The table below lists the maximum gap near the Fermi level, distance to the site's neighbours and change in volume per atom of 14 point defects in crystals that contain silicon, all calculated at the PBEsol level with GPAW.

```
crystal     crystal structure                                                            defect  max. gap near the Fermi level (eV)  mean distance to neighbours (Å)  change in volume (%)
SiGe3O8                  Cmmm                                        In-doped, cell of 24 atoms                                 1.9                             2.07                  4.85
ZnSiN2                   P3m1                 25% In, −0.75% biaxial strain in the (0001) plane                                 1.0                             2.09                  2.71
Si7Ge                      Cm                                                          3.57% Mg                                 0.3                             2.56                  1.72
Be2SiGeAs4                I-4                                        Te-doped, cell of 32 atoms                                 0.4                             2.53                  1.70
SiGeO4                   Cmmm                                         B-doped, cell of 24 atoms                                 2.8                             1.97                  1.50
Si5SnC6                    Cm                                        Ge-doped, cell of 24 atoms                                 0.9                             1.97                  1.24
Si3Ge3N8                  P-6                                                           4.17% O                                 2.7                             1.92                  1.12
MgSiAs2                 I-42d                                        Ga-doped, cell of 32 atoms                                 1.1                             2.45                  0.76
SiGe3                      Cm                                        As-doped, cell of 36 atoms                                 0.3                             2.49                  0.66
SiS2                   P2_1/c                                        Ge-doped, cell of 36 atoms                                 2.3                             2.24                  0.63
SiGe2                    F222  P-doped, −1% biaxial strain in the (110) plane, cell of 30 atoms                                 0.3                             2.41                  0.16
SiC                    P6_3mc                                                           4.17% N                                 1.2                             1.92                 −0.45
SiGe                      R3m                 6.25% P, +0.5% biaxial strain in the (0001) plane                                 0.3                             2.37                 −0.56
Si5Ge                   I-4m2                                         P-doped, cell of 30 atoms                                 0.5                             2.37                 −0.77
```

There is a general tendency for the distance to the site's neighbours to be smaller in those crystals whose maximum gap near the Fermi level is larger. The tendency does not hold for Ge-doped SiS2 and Ge-doped Si5SnC6. Although the maximum gap near the Fermi level of Ge-doped SiS2 is larger (2.3 eV as against 0.9 eV), its distance to the site's neighbours of 2.24 Å is larger than the 1.97 Å of Ge-doped Si5SnC6. Likewise, Te-doped Be2SiGeAs4 has a larger maximum gap near the Fermi level than P-doped SiGe2 (0.4 eV and 0.3 eV respectively), but the distance to the site's neighbours of Te-doped Be2SiGeAs4, at 2.53 Å, is larger than that of P-doped SiGe2, at 2.41 Å.